# Minimum direct gaps of crystals that contain antimony, calculated values

For 9 crystals that contain antimony, the minimum direct gaps listed here were obtained from calculations with PBE, carried out in FLEUR. Structural relaxation preceded these calculations and was carried out with rev-vdW-DF2. It should be understood that the mean atomic mass follows from the formula and is not a calculated result.

```
crystal     structure  minimum direct gap (eV)  mean atomic mass (u)
GeBi3SbSe7       P3m1                     0.21                   115
Ge2SbAsTe5       P3m1                     0.26                   109
GeSb2Se4          R3m                     0.30                    90
GeBi3SbTe7       P3m1                     0.34                   143
ScGe2SbTe5       P3m1                     0.42                   106
Ge2SbAsS5        P3m1                     0.50                    56
GaGe2SbS5        P3m1                     0.53                    55
GeBi3SbS7        P3m1                     0.55                    87
ScGe2SbS5        P3m1                     0.83                    52
```

The values of minimum direct gap lie between 0.21 eV, found for GeBi3SbSe7, and 0.83 eV, found for ScGe2SbS5. Crystals with a higher mean atomic mass tend, on the whole, to have a smaller minimum direct gap.

The tendency does not hold for GeBi3SbTe7 and Ge2SbAsTe5. With a mean atomic mass of 143 u, GeBi3SbTe7 lies above Ge2SbAsTe5 at 109 u, yet the minimum direct gap of GeBi3SbTe7 is larger, with 0.34 eV against 0.26 eV. The mean minimum direct gap is 0.60 eV for the 4 crystals that contain sulfur, as against 0.31 eV for the rest of the table. The series GeBi3SbS7 0.55 eV, GeBi3SbSe7 0.21 eV, GeBi3SbTe7 0.34 eV differs in one element only, taken successively down a group, but the minimum direct gap does not change monotonically.